Films that contain manganese: work function, net spin moment per atom and density of states near the Fermi level

For 7 films that contain manganese, the work function, net spin moment per atom and density of states near the Fermi level were calculated at the RPBE level using GPAW 26.7.0. The results are collected in the following table. These calculations start from structures relaxed with PBEsol.

```
crystal              crystal structure                     film  work function (eV)  net moment per atom (μB)  DOS within 0.2 eV of the Fermi level (states/eV per atom)
MnS(001)                             –  12 Å, Mn at the surface               3.757                       2.1                                                        0.6
BaMn2P2(101)                         –    7 Å, P at the surface               3.747                       0.9                                                        0.8
BaMnAu2(110)                    P4/mmm                    9.7 Å               2.418                       1.1                                                        0.7
MnPdGe(10-10)                        –  10 Å, Pd at the surface               4.303                       1.2                                                        0.4
Mn3Cd2S5(001)                        –  12 Å, Cd at the surface               2.802                       1.3                                                        0.4
Mn5Pd3Pt2Ge5(10-10)                  –  10 Å, Pt at the surface               4.526                       1.2                                                        0.5
BaMn2SbP(101)                        –   7 Å, Sb at the surface               4.104                       0.9                                                        0.7
```

As a rule, though not without exception, a crystal with a higher density of states near the Fermi level has a smaller net spin moment per atom. An exception: MnS(001) has a higher density of states near the Fermi level than MnPdGe(10-10) (0.6 states/eV per atom and 0.4 states/eV per atom), but the net spin moment per atom of MnS(001), 2.1 μB, is larger than that of MnPdGe(10-10), 1.2 μB. Split the table into the 3 crystals that contain barium and the rest. The mean net spin moment per atom is 1.0 μB for the first group and 1.4 μB for the second.